## Band gaps of crystals of space group R3m that contain sulfur

This table covers 18 crystals of space group R3m that contain sulfur. Their band gaps were calculated in VASP at the r2SCAN level. The structures had been relaxed beforehand with PBEsol. No calculation is needed for the mean atomic mass, which the formula fixes.

\begin{tabular}{lrr}
\hline
crystal & band gap (eV) & mean atomic mass (u) \\
\hline
Hg2TeS & 0.000 & 140 \\
Hg3PbS4 & 0.544 & 117 \\
CdHgSeS & 0.207 & 106 \\
Cd2Pb3SeS4 & 0.859 & 105 \\
Cd4HgSe4S & 0.515 & 100 \\
Cd2TeS & 0.486 & 96 \\
Cd5SeS4 & 1.222 & 77 \\
CdSnS2 & 0.874 & 74 \\
Zn2TeS & 0.798 & 73 \\
Zn2Cd5S7 & 1.695 & 66 \\
Co3Ge2SeS & 0.000 & 62 \\
GeSnCS & 0.000 & 59 \\
Zn5TeS4 & 0.679 & 58 \\
MgZn3HgS5 & 1.442 & 58 \\
Co3Si2SeS & 0.000 & 49 \\
NiS & 0.000 & 45 \\
MgZn2BeS4 & 3.378 & 37 \\
Al8C4SO3 & 0.000 & 21 \\
\hline
\end{tabular}

In the series Zn2TeS 0.798 eV, Cd2TeS 0.486 eV, Hg2TeS 0.000 eV, each step down the group brings a drop in band gap. In this table, band gap and mean atomic mass show no clear relation. Whether every one of these crystals can actually be made is not settled by such calculations. Some of them exist only on paper.